### Crystals that contain carbon: density and formation energy

The table holds calculated density and formation energy of 14 crystals that contain carbon. Method: vdW-DF-C09. Program: SIESTA. No calculation is needed for the mean atomic mass. The formula gives it.

| crystal | density (g/cm³) | formation energy (eV/atom) | mean atomic mass (u) |
|---|---|---|---|
| ZrHfC2 (P4/mmm) | 9.7 | −1.06 | 73 |
| Ti5AlSiC3 (R3m) | 4.3 | −0.92 | 33 |
| Hf5AlSiC3 (R3m) | 10.7 | −0.90 | 98 |
| Zr5AlSiC3 (R3m) | 5.7 | −0.89 | 55 |
| Zr5Al2C3 (R-3m) | 5.6 | −0.83 | 55 |
| SiC (R3m) | 3.1 | −0.26 | 20 |
| Si4GeC5 (I-4m2) | 3.7 | −0.11 | 25 |
| Si3GeC2 (Imm2) | 3.8 | 0.11 | 30 |
| Si7Ge4C3 (R3m) | 3.8 | 0.32 | 37 |
| Ge5C3 (P-43m) | 5.6 | 0.63 | 50 |
| VBiC2 (P3m1) | 7.5 | 0.83 | 71 |
| Ge4Pb7C3 (R3m) | 7.9 | 0.95 | 127 |
| Ge2Sn2Pb3C3 (P3m1) | 7.7 | 0.98 | 104 |
| GePb3C2 (Imm2) | 8.6 | 1.18 | 120 |

A higher mean atomic mass mostly goes with a higher density. Compare Ge4Pb7C3 and Hf5AlSiC3. For Ge4Pb7C3, the mean atomic mass is 127 u, for Hf5AlSiC3 it is 98 u. So the mean atomic mass of Ge4Pb7C3 is higher. But the density of Ge4Pb7C3, 7.9 g/cm³, is lower than that of Hf5AlSiC3, 10.7 g/cm³. Ge4Pb7C3 is less dense than Hf5AlSiC3 although its atoms are heavier. They take up more room (26.53 Å³ per atom against 15.20 Å³). That is the whole reason, since density is mean atomic mass over volume per atom. A further exception follows. Ge2Sn2Pb3C3 has a higher mean atomic mass than ZrHfC2 (104 u against 73 u). Its density is lower (7.7 g/cm³ against 9.7 g/cm³). Density is mean atomic mass divided by volume per atom. For Ge2Sn2Pb3C3 the mean atomic mass is higher than for ZrHfC2. But the volume per atom is 22.55 Å³ against 12.57 Å³. The larger volume makes Ge2Sn2Pb3C3 the less dense crystal. The density is highest for Hf5AlSiC3 (10.7 g/cm³) and lowest for SiC (3.1 g/cm³).